The following table gives densities of states near the Fermi level for 18 crystals that contain molybdenum. The values were obtained with PBE, as implemented in FLEUR MaX-R8.1. The structures used here had been relaxed with LDA in a previous step. Mean atomic masses are obtained from the chemical formula, not from the calculations.

| crystal | structure | mean atomic mass (u) | DOS within 0.2 eV of the Fermi level (states/eV per atom) |
|---|---|---|---|
| CsKMoF6 | F-43m | 42.4 | 0.82 |
| NaMoS3 | cubic perovskite | 43.0 | 0.53 |
| NbAl6Mo | C2/m | 43.8 | 0.41 |
| Ti3MoN2 | Imm2 | 44.6 | 0.66 |
| ZrMoCN | P3m1 | 53.3 | 0.38 |
| Zr2Mo3N5 | R-3m | 54.0 | 0.51 |
| CrMoSe2C2 | P2/m | 55.0 | 0.46 |
| WMoSi4 | C2/m | 65.4 | 0.08 |
| WMoSi4 | Cmmm | 65.4 | 0.08 |
| MoSiGe | I4mm | 65.6 | 0.11 |
| NaMoSe3 | cubic perovskite | 71.2 | 0.70 |
| WMoN2 | P6_3/mmc | 77.0 | 0.34 |
| ReMoSe2C2 | P2/m | 77.4 | 0.38 |
| TiTaNbMo3 | Cmm2 | 101.6 | 0.89 |
| Mn3AuIrMo3 | Pm | 105.2 | 1.06 |
| TaMo4 | Fmmm | 113.0 | 0.51 |
| TaNbWMo3 | Cmm2 | 124.3 | 0.51 |
| Nb2W3Mo2 | C2/m | 132.7 | 0.46 |

A mean density of states near the Fermi level of 0.09 states/eV per atom is found for the 3 crystals that contain silicon, against 0.57 states/eV per atom for the remaining ones. A plot of the mean atomic mass against the density of states near the Fermi level would show no clear trend for this set.

Calculations of this kind cannot tell whether each of these crystals can be prepared, and some of them exist only on paper.